### Crystals that contain indium, calculated volume per atom, bulk modulus and band gap

This memo covers 7 crystals that contain indium. Their volume per atom, bulk modulus and band gap were calculated with VASP using PBE+D3, and the results are tabulated below. The mean atomic mass is derived from the formula, not from the calculations.

| crystal | volume per atom (Å³) | bulk modulus (GPa) | band gap (eV) | mean atomic mass (u) |
|---|---|---|---|---|
| AlInCu2O4 (P-3m1) | 11.978 | 140.5 | 0.619 | 42 |
| GaInCu2O4 (P-3m1) | 12.620 | 132.4 | 0.371 | 47 |
| GaInAs2 (P-4m2) | 26.012 | 57.4 | 0.000 | 84 |
| InAs (zinc blende) | 28.919 | 51.7 | 0.000 | 95 |
| InSe (P6_3/mmc) | 30.118 | 27.3 | 0.275 | 97 |
| GaInSb2 (P-4m2) | 32.399 | 44.5 | 0.000 | 107 |
| InSb (zinc blende) | 35.569 | 40.9 | 0.000 | 118 |

At the top of the range for bulk modulus is AlInCu2O4, with 140.5 GPa. At the bottom is InSe, with 27.3 GPa. Broadly, bulk modulus and volume per atom move in opposite directions: where the bulk modulus is higher, the volume per atom is usually smaller. GaInSb2 and InSe are an exception: the bulk modulus of GaInSb2 is higher (44.5 GPa against 27.3 GPa), but its volume per atom of 32.399 Å³ is larger than that of InSe (30.118 Å³).